# Calculated density and mean nearest-neighbour distance of crystals that contain silicon

Calculations with tblite at the GFN1-xTB level yielded the density and mean nearest-neighbour distance reported below for 15 crystals that contain silicon. Unlike the other columns, the mean atomic mass was obtained from the formula rather than from the calculations.

```
crystal    structure  mean atomic mass (u)  density (g/cm³)  mean nearest-neighbour distance (Å)
SiSn9            R3m                 109.6              5.5                               2.7491
Si3Sn4Pb        Pmm2                  95.8              5.4                               2.6101
SiGe5Sn2         R3m                  78.6              5.0                               2.5334
SiGe2C3         P3m1                  34.9              4.8                               1.9631
Si3Ge3Sn4       Imm2                  77.7              4.8                               2.5365
SiGe7          I-42m                  67.1              4.6                               2.4895
Si7PbC8         P3m1                  31.2              4.3                               1.9428
Si3Ge4Sn        Pmm2                  61.7              4.2                               2.4668
GeSiC2          P31m                  31.2              4.2                               1.7967
Si3Ge4Sn          Pm                  61.7              4.2                               2.4666
Si3Ge2C5        P3m1                  29.0              4.1                               1.9546
Si5Ge4C        I-4m2                  44.3              3.7                               2.3318
Si3Sn         P2_1/m                  50.7              3.5                               2.4469
Si7SnC4         P3m1                  30.3              3.5                               2.0451
VSi3C4          P3m1                  22.9              3.4                               1.9137
```

The largest mean nearest-neighbour distance in the table is found for SiSn9, at 2.7491 Å, and the smallest for GeSiC2, at 1.7967 Å. The mean nearest-neighbour distance and the mean atomic mass tend to increase together, so that crystals whose mean nearest-neighbour distance is larger mostly show a higher mean atomic mass. This trend does not hold for every pair, however. Of Si3Ge2C5 and GeSiC2, Si3Ge2C5 has the larger mean nearest-neighbour distance (1.9546 Å against 1.7967 Å), yet its mean atomic mass (29.0 u) is lower than that of GeSiC2 (31.2 u).